# Mean nearest-neighbour distance and surface energy for a set of films with (001) faces

This table gives mean nearest-neighbour distance and surface energy for 9 films with (001) faces. None of these values are measured. They come from PET-OMAD-S+D3(BJ) calculations carried out in UPET.

| crystal | crystal structure | film | mean nearest-neighbour distance (Å) | surface energy (J/m²) |
|---|---|---|---|---|
| LaNbO4(001) | I4_1/a | 8.6 Å | 1.95 | 0.71 |
| LiF(001) | rock salt | 10.0 Å | 1.97 | 0.72 |
| Ta2ZnO6(001) | C2 | 5.8 Å | 1.85 | 1.63 |
| SrSnO3(001) | Pnma | 11.6 Å | 2.11 | 1.64 |
| Ir2SbAsS2(001) | P2_1 | 17.7 Å | 2.36 | 1.89 |
| Ta3N5(001) | Cmcm | 10.2 Å | 1.94 | 2.43 |
| WMo2Si6(001) | C222 | 13.2 Å | 2.49 | 2.74 |
| CoSi(001) | P2_13 | 8.8 Å | 2.26 | 3.10 |
| Ru2SiGe(001) | P2_1 | 9.5 Å | 2.38 | 3.27 |

The surface energy and the mean nearest-neighbour distance tend to go together in this table: a higher surface energy usually comes with a larger mean nearest-neighbour distance. Compare Ta2ZnO6(001) with LaNbO4(001). Although Ta2ZnO6(001) has the higher surface energy (1.63 J/m² versus 0.71 J/m²), its mean nearest-neighbour distance of 1.85 Å is smaller than the 1.95 Å of LaNbO4(001). The same kind of deviation appears when Ta3N5(001) is compared with LiF(001). The surface energy is higher for Ta3N5(001) than for LiF(001), at 2.43 J/m² and 0.72 J/m² respectively, whereas the mean nearest-neighbour distance is smaller for Ta3N5(001) than for LiF(001), at 1.94 Å against 1.97 Å. The mean nearest-neighbour distance is largest for WMo2Si6(001) (2.49 Å) and smallest for Ta2ZnO6(001) (1.85 Å).